We calculated the Young's modulus, mean nearest-neighbour distance and bulk modulus of 14 crystals of space group Pmm2 at the Stillinger-Weber level with LAMMPS. The values are listed in the table below.

| crystal | Young's modulus (GPa) | mean nearest-neighbour distance (Å) | bulk modulus (GPa) |
|---|---|---|---|
| Zn4Te3S | 74 | 2.504 | 73.1 |
| Zn4TeSe3 | 84 | 2.485 | 72.8 |
| Zn3CdTeSe2S | 89 | 2.456 | 71.6 |
| Zn2Hg2SeS3 | 62 | 2.423 | 70.2 |
| Zn3CdTeSe3 | 80 | 2.515 | 66.9 |
| ZnCdHg2SeS3 | 63 | 2.460 | 63.5 |
| Zn2Cd2TeSe2S | 81 | 2.501 | 63.5 |
| Zn2Cd2Te2SeS | 72 | 2.525 | 60.5 |
| Zn3CdTe3Se | 61 | 2.575 | 54.5 |
| ZnHg3Te3S | 46 | 2.597 | 49.5 |
| Cd2Hg2Te2SeS | 54 | 2.634 | 48.1 |
| Cd3HgTe3S | 54 | 2.669 | 47.6 |
| Cd4Hg4Te6SeS | 48 | 2.684 | 45.0 |
| Cd4Te3Se | 57 | 2.717 | 44.9 |

- Zn3CdTeSe2S shows the highest Young's modulus of all entries, 89 GPa. At the other end of the range lies ZnHg3Te3S, with 46 GPa.
- The bulk modulus and the Young's modulus are positively correlated in this set, in that a higher bulk modulus usually goes together with a higher Young's modulus.
- The trend does not hold for ZnHg3Te3S and Cd4Te3Se. The bulk modulus is higher for ZnHg3Te3S (49.5 GPa) than for Cd4Te3Se (44.9 GPa), but the Young's modulus of ZnHg3Te3S, 46 GPa, is lower than the 57 GPa of Cd4Te3Se.
- A comparison of Zn2Hg2SeS3 with Zn2Cd2TeSe2S gives a further counter-example. Despite its higher bulk modulus (70.2 GPa, against 63.5 GPa for Zn2Cd2TeSe2S), Zn2Hg2SeS3 shows a Young's modulus of 62 GPa, which is lower than the value of 81 GPa obtained for Zn2Cd2TeSe2S.
- Of the crystals listed, 6 contain mercury. Their Young's modulus averages 54 GPa, whereas the remaining crystals average 75 GPa.